Band gaps for a set of crystals that contain chlorine

For 11 crystals that contain chlorine, we calculated the band gaps with PBE0@PBE, using GPAW 26.7.0, and collect the results in the following table. All structures were taken from an earlier relaxation with PBE+D3(BJ). No calculation is needed for the mean atomic mass, which follows from the formula.

```
crystal            band gap (eV)  mean atomic mass (u)
BeCl2 (Ibam)                 8.7                    27
AlCl3 (C2/m)                 7.4                    33
Mg2BrCl3 (P3m1)              6.6                    39
ZnCd2Cl6 (C2/m)              5.7                    56
LiBiBr2Cl2 (Cmmm)            4.2                    74
LaTeCl (P6_3mc)              4.1                   101
YTeCl (P6_3mc)               3.0                    84
Ag4I2BrCl (I4mm)             2.8                   100
Re3S4Cl (P-1)                2.6                    90
NbSbCl8 (Cmmm)               2.5                    50
InTeCl (P6_3mc)              1.9                    93
```

In most cases, a higher mean atomic mass goes together with a smaller band gap. The trend does not hold for LaTeCl and NbSbCl8. Although LaTeCl has the higher mean atomic mass of the two (101 u against 50 u), its band gap is larger than that of NbSbCl8 (4.1 eV against 2.5 eV). Averaged over the 3 crystals that contain tellurium, the band gap is 3.0 eV. For the others, the mean is 5.1 eV. At the two ends of the range in band gap are BeCl2, with 8.7 eV, and InTeCl, with 1.9 eV.